Using the unnamed code and PBEsol, I worked out the minimum direct gap, ionisation energy and mean nearest-neighbour distance of 10 films that contain oxygen. The results are gathered in the table.

| crystal | crystal structure | film | minimum direct gap (eV) | ionisation energy (eV) | mean nearest-neighbour distance (Å) |
|---|---|---|---|---|---|
| Sc2Si2O7(110) | C2/m | 5.1 Å | 3.8 | 6.987 | 1.706 |
| Ge3Se2O4(101) | – | 7 Å, Se at the surface | 0.9 | 5.285 | 1.976 |
| Mg2ZnCdO4(11-20) | P3m1 | 8.3 Å | 1.6 | 5.683 | 1.956 |
| CuScO2(11-20) | P6_3/mmc | 4.8 Å | 2.0 | 4.158 | 1.865 |
| Li2TaNbO6(11-20) | R-3 | 10.3 Å | 3.1 | 7.059 | 1.888 |
| BeO(110) | P4_2/mnm | 14.7 Å | 5.5 | 7.182 | 1.593 |
| CaMoO4(101) | I4_1/a | 14.2 Å | 3.5 | 6.185 | 1.869 |
| SiGeN2O(100) | P2_1 | 9.6 Å | 3.0 | 6.793 | 1.682 |
| HfO2(101) | P4_2/nmc | 5.8 Å | 4.5 | 6.626 | 2.084 |
| Na2PbO2(010) | P2_12_12_1 | 13.5 Å | 2.3 | 4.002 | 2.221 |

- Crystals with a larger minimum direct gap mostly turn out to have a higher ionisation energy as well.
- The tendency does not hold for HfO2(101) compared with Li2TaNbO6(11-20). Although the minimum direct gap of HfO2(101) is larger (4.5 eV against 3.1 eV), its ionisation energy, 6.626 eV, is lower than the 7.059 eV of Li2TaNbO6(11-20).
- Of all the crystals in the table, BeO(110) has the highest ionisation energy, 7.182 eV. The lowest ionisation energy, 4.002 eV, belongs to Na2PbO2(010).